# Crystals of four elements: effective electron mass and effective hole mass

We worked through 11 crystals of four elements in SIESTA, computing the effective electron mass and effective hole mass of each with PBE, and the results went into the table below.

| crystal | electron mass (mₑ) | hole mass (mₑ) |
|---|---|---|
| Al2Ga2GeO8 (C2/m) | 0.31 | 3.6 |
| NaLi3Nb4O12 (R3) | 2.29 | 2.4 |
| Ba3CaMn4O12 (P-3m1) | 0.68 | 2.4 |
| HfAl2GeO6 (P4/mmm) | 0.43 | 2.1 |
| Hf2SiSnO8 (Cmm2) | 0.44 | 2.0 |
| MgHf2ZnO6 (R3) | 0.44 | 1.7 |
| Ba2TaGaO6 (P4/mmm) | 0.43 | 1.4 |
| YAl2In3N6 (Cm) | 0.15 | 1.3 |
| Cs2CdPbBr6 (P4/mmm) | 0.30 | 0.4 |
| ZnBe3Hg2Te6 (P3m1) | 0.10 | 0.2 |
| Zn2Hg2SeS3 (R3m) | 0.05 | 0.1 |

On the whole, effective electron mass and effective hole mass moved together here. Where the effective electron mass was larger, the effective hole mass was mostly larger. An exception we marked was Hf2SiSnO8. Its effective electron mass of 0.44 mₑ was larger than the 0.31 mₑ of Al2Ga2GeO8, but its effective hole mass of 2.0 mₑ came out smaller than the 3.6 mₑ of Al2Ga2GeO8. Likewise, when we put MgHf2ZnO6 next to HfAl2GeO6, MgHf2ZnO6 had the larger effective electron mass at 0.44 mₑ compared with 0.43 mₑ, but for effective hole mass it was the other way round from what the trend suggested, with 1.7 mₑ for MgHf2ZnO6 being smaller than 2.1 mₑ for HfAl2GeO6. When we split the table, the 7 crystals that contain oxygen averaged an effective electron mass of 0.72 mₑ and the rest one of 0.15 mₑ. For effective electron mass, the range ran from 0.05 mₑ for Zn2Hg2SeS3 up to 2.29 mₑ for NaLi3Nb4O12.